### Formation energy and volume per atom of crystals of space group P-4m2

Here we compare formation energy and volume per atom for 9 crystals of space group P-4m2. The values come from calculations with revPBE, run in the unnamed plane-wave code. Unlike the other values, the mean atomic mass is not computed. It is read off the formula.

```
crystal,formation energy (eV/atom),volume per atom (Å³),mean atomic mass (u)
In2SbP,-0.15,31.98,95.59
Sc2Co3Ru3C2,-0.29,12.54,59.39
Zr3HfO8,-3.21,11.75,48.35
Sc2Ni3Ru3C2,-0.30,12.79,59.32
Sc2Pd3Ru3C2,-0.27,14.25,73.64
In2AsP,-0.25,28.64,83.88
In2PN,0.14,21.25,68.66
Sc2Cu3Ru3C2,-0.08,13.35,60.78
Zr3HfS8,-1.25,21.16,59.05
```

Of all the crystals here, In2SbP has the largest volume per atom. Its value is 31.98 Å³. The smallest volume per atom is that of Zr3HfO8, 11.75 Å³. As a rule, a larger volume per atom goes with a higher mean atomic mass. Some crystals may not follow it. Take Zr3HfS8 and Sc2Co3Ru3C2. Zr3HfS8 has the larger volume per atom, 21.16 Å³ against 12.54 Å³. But its mean atomic mass is lower, 59.05 u against 59.39 u. Group the crystals by whether they contain indium. There are 3 that do, with a mean volume per atom of 27.29 Å³. The others have a mean of 14.31 Å³.